# Survey of effective electron mass, volume per atom and band gap across crystals that contain aluminium

The table below gives the effective electron mass, volume per atom and band gap of 6 crystals that contain aluminium, calculated with PBEsol in VASP 6.6.1.

| crystal | structure | electron mass (mₑ) | volume per atom (Å³) | band gap (eV) |
|---|---|---|---|---|
| Al4GeSb2Te | I-42m | 0.19 | 27.977 | 0.9 |
| LuAl2BiO6 | Fm-3m | 0.24 | 10.125 | 2.4 |
| YAl2Ga5O12 | R3 | 0.29 | 9.960 | 3.0 |
| Al3CuP2Te2 | P-4m2 | 0.39 | 23.477 | 0.5 |
| Ca3NbAlO7 | I4mm | 0.40 | 12.117 | 0.6 |
| Sc2Al2In3N7 | R3m | 0.52 | 10.980 | 1.7 |

- In terms of band gap, YAl2Ga5O12 (3.0 eV) and Al3CuP2Te2 (0.5 eV) mark the two ends of the range.
- Taken as a whole, the table suggests that a smaller band gap usually accompanies a larger volume per atom.
- Al4GeSb2Te and Al3CuP2Te2 illustrate an exception: the volume per atom of Al4GeSb2Te (27.977 Å³) is larger than that of Al3CuP2Te2 (23.477 Å³), but the band gap of Al4GeSb2Te (0.9 eV) is larger than that of Al3CuP2Te2 (0.5 eV).
- Averaged over the 3 crystals that contain oxygen, the band gap is 2.0 eV. For the remaining crystals the average is 1.0 eV.

Calculated band gaps from PBEsol generally fall short of measured ones.